### Debye temperature, formation energy and density of crystals that contain oxygen

With the unnamed code, the Debye temperature, formation energy and density were computed at the r2SCAN level for 11 crystals that contain oxygen, which are collected in the following table.

```
crystal             elastic Debye temperature (K)  formation energy (eV/atom)  density (g/cm³)
Ca3TaO4 (Pm-3m)                               540                       -2.55            6.041
LiRePb2O6 (Fm-3m)                             306                       -1.65            9.409
WO3 (P4/nmm)                                  517                       -2.30            6.904
ScGaSiGeO7 (P1)                               570                       -2.65            4.389
MgZn2O3 (P6_3mc)                              452                       -2.04            4.758
MoO3 (ReO3 type)                              736                       -1.95            4.392
LaInCu2O4 (C2/m)                              290                       -1.85            5.805
BaTaAlPbO6 (F-43m)                            493                       -2.86            8.701
AgSbO3 (Fd-3m)                                461                       -1.15            6.779
BaLaTi2O6 (Fm-3m)                             592                       -3.47            6.242
InAu7O4 (C2/m)                                 83                       -0.07           11.600
```

For most crystals in the table, a higher formation energy is accompanied by a lower Debye temperature. One deviation is found for MoO3 and BaTaAlPbO6. The formation energy is -1.95 eV/atom for MoO3 and -2.86 eV/atom for BaTaAlPbO6, while the Debye temperature is 736 K and 493 K, so the Debye temperature of MoO3 is higher despite its higher formation energy. The Debye temperature ranges from 83 K for InAu7O4 to 736 K for MoO3.